### Worked example: elastic constant C11, elastic constant C12 and effective electron mass of crystals of space group I4/mmm

The following table contains calculated values of elastic constant C11, elastic constant C12 and effective electron mass for 13 crystals of space group I4/mmm. The calculations were carried out in the unnamed plane-wave code with r2SCAN. These results do not indicate whether each crystal can be made. Some of the crystals have so far been described only on paper.

| crystal | C11 (GPa) | C12 (GPa) | electron mass (mₑ) |
|---|---|---|---|
| YSc2InN4 | 337.56 | 104.3 | 0.360 |
| Sc3In2N5 | 404.05 | 76.7 | 0.343 |
| BaO2 | 138.01 | 69.5 | 0.570 |
| SrO2 | 178.32 | 68.6 | 0.599 |
| LiAgS | 48.17 | 48.4 | 0.367 |
| SrCu2S2 | 152.32 | 27.2 | 0.337 |
| Ba8As4H2O | 70.19 | 25.6 | 0.286 |
| Na4MgTe2Cl2 | 55.15 | 22.8 | 0.374 |
| Cd3Br4F2 | 47.42 | 21.9 | 0.292 |
| K2Na3Cl5 | 37.20 | 20.2 | 0.431 |
| Na4LiBr5 | 40.66 | 17.2 | 0.340 |
| Rb5Ca2As3 | 41.15 | 14.3 | 0.195 |
| Na4LiH5 | 58.14 | 6.2 | 0.572 |

Of all crystals in the table, SrO2 has the largest effective electron mass, 0.599 mₑ, while Rb5Ca2As3 has the smallest effective electron mass, 0.195 mₑ. From these values, no clear connection between effective electron mass and elastic constant C11 can be drawn. The 3 crystals that contain oxygen have a mean effective electron mass of 0.485 mₑ. For the others, a mean of 0.361 mₑ is found. If YSc2InN4 is compared with LiAgS, almost equal values of effective electron mass are found, 0.360 mₑ and 0.367 mₑ. The elastic constant C11 is clearly different, though: 337.56 GPa and 48.17 GPa.